Using HSE06@PBE in GPAW, band gaps were calculated for 14 crystals that contain cadmium, and the table gives the results. The crystal structures were relaxed beforehand with another method, PBEsol. Only the formula is needed for the mean atomic mass, so this column is not a calculated result.

| crystal | structure | band gap (eV) | mean atomic mass (u) |
|---|---|---|---|
| Zn2CdSe3 | I-4m2 | 1.9 | 80.0 |
| CaCd2Sb2 | P-3m1 | 0.7 | 101.7 |
| MgCdS2 | R3m | 2.9 | 50.2 |
| Na2CdSnS4 | I-42m | 2.9 | 50.7 |
| MgCd3S4 | P2_1/m | 1.5 | 61.2 |
| Ca2MgCdI2N2 | Cmm2 | 1.7 | 62.3 |
| Mg3Zn3Cd4Hg2S12 | P31m | 2.3 | 62.7 |
| Cd6TeSe4S | Cm | 1.2 | 95.8 |
| CdGePbS4 | I-4 | 2.8 | 74.4 |
| Cd6Te2Se3S | Cm | 1.3 | 99.9 |
| Mg3CdH5F3 | Amm2 | 3.9 | 20.6 |
| Zn2CdO3 | P31m | 1.8 | 48.5 |
| Ga2CdO4 | spinel | 3.3 | 45.1 |
| CdPb4S5 | P-6m2 | 0.6 | 110.2 |

On the whole, the crystals with a larger band gap are those with a lower mean atomic mass, with some exceptions. Compare Zn2CdSe3 with MgCd3S4: Zn2CdSe3 has the larger band gap, 1.9 eV against 1.5 eV, and still its mean atomic mass (80.0 u) is higher than that of MgCd3S4 (61.2 u). Mg3CdH5F3 shows the largest band gap here (3.9 eV), CdPb4S5 the smallest (0.6 eV).